For this table we took 8 crystals with the Heusler structure and ran PBEsol calculations in VASP 6.6.1 to get their density of states near the Fermi level and Fermi velocity. All the crystal structures had been relaxed beforehand with PBE, and those were the structures the calculations used. The mean atomic mass was simply worked out from each formula and was not part of the calculated results.

```json
[
  {"crystal": "LiAl2Ni", "mean atomic mass (u)": 29.9, "DOS within 0.2 eV of the Fermi level (states/eV per atom)": 0.251, "mean Fermi velocity (×10⁵ m/s)": 9.3},
  {"crystal": "MnNi2Ge", "mean atomic mass (u)": 61.2, "DOS within 0.2 eV of the Fermi level (states/eV per atom)": 0.673, "mean Fermi velocity (×10⁵ m/s)": 4.0},
  {"crystal": "LiGa2Ru", "mean atomic mass (u)": 61.9, "DOS within 0.2 eV of the Fermi level (states/eV per atom)": 0.436, "mean Fermi velocity (×10⁵ m/s)": 6.9},
  {"crystal": "GaNi2Ru", "mean atomic mass (u)": 72.0, "DOS within 0.2 eV of the Fermi level (states/eV per atom)": 1.475, "mean Fermi velocity (×10⁵ m/s)": 1.5},
  {"crystal": "Zn2AuPd", "mean atomic mass (u)": 108.5, "DOS within 0.2 eV of the Fermi level (states/eV per atom)": 0.321, "mean Fermi velocity (×10⁵ m/s)": 11.2},
  {"crystal": "TiRe2Mo", "mean atomic mass (u)": 129.1, "DOS within 0.2 eV of the Fermi level (states/eV per atom)": 0.396, "mean Fermi velocity (×10⁵ m/s)": 4.1},
  {"crystal": "TaWMo2", "mean atomic mass (u)": 139.2, "DOS within 0.2 eV of the Fermi level (states/eV per atom)": 0.462, "mean Fermi velocity (×10⁵ m/s)": 7.2},
  {"crystal": "Ta2RuRe", "mean atomic mass (u)": 162.3, "DOS within 0.2 eV of the Fermi level (states/eV per atom)": 0.672, "mean Fermi velocity (×10⁵ m/s)": 4.5}
]
```

The highest density of states near the Fermi level in the table belonged to GaNi2Ru (1.475 states/eV per atom), and the lowest density of states near the Fermi level belonged to LiAl2Ni (0.251 states/eV per atom). As a tendency rather than a strict rule, the crystals with the higher densities of states near the Fermi level had the lower Fermi velocities. TaWMo2 and TiRe2Mo were among the cases that broke the trend. With 0.462 states/eV per atom, TaWMo2 had a density of states near the Fermi level that was higher than the 0.396 states/eV per atom of TiRe2Mo, and still its Fermi velocity of 7.2 ×10⁵ m/s was higher than the 4.1 ×10⁵ m/s of TiRe2Mo. We grouped together the 3 crystals that contain ruthenium. Their density of states near the Fermi level averaged 0.861 states/eV per atom, while the other crystals averaged 0.421 states/eV per atom.